This table collects calculated band gap, lattice parameter a and formation energy for 13 crystals of space group P-4m2 that contain tellurium, obtained with PBE as implemented in VASP.

```
crystal	band gap (eV)	a (Å)	formation energy (eV/atom)
Pt2PbTeS2	0.0	3.62	-0.26
Hf2AlAsTe2	0.0	3.74	-0.71
Zr2AlAsTe2	0.0	3.79	-0.84
Zn3CdTe2O2	0.0	3.98	-0.68
KCuTeN2	0.0	4.03	0.69
La2MoSbTe2	0.0	4.16	-0.61
Zn3CdTe2S2	0.8	4.19	-0.55
ZnHgTeS	0.0	4.28	-0.33
Zn3CdTe2Se2	0.7	4.29	-0.55
CdCoTe2	0.2	4.39	-0.10
Cd4Te3S	0.5	4.57	-0.48
MgCdTe2	1.4	4.65	-0.66
KNa3Te2	2.0	5.36	-0.93
```

On the whole, the lattice parameter a follows the band gap, with a larger band gap usually accompanied by a larger lattice parameter a. For Zn3CdTe2S2 and CdCoTe2, the tendency is reversed. Although Zn3CdTe2S2 has the larger band gap (0.8 eV against 0.2 eV), its lattice parameter a of 4.19 Å is smaller than that of CdCoTe2, 4.39 Å. A calculated result does not mean that a crystal can be made. Some entries here exist only on paper.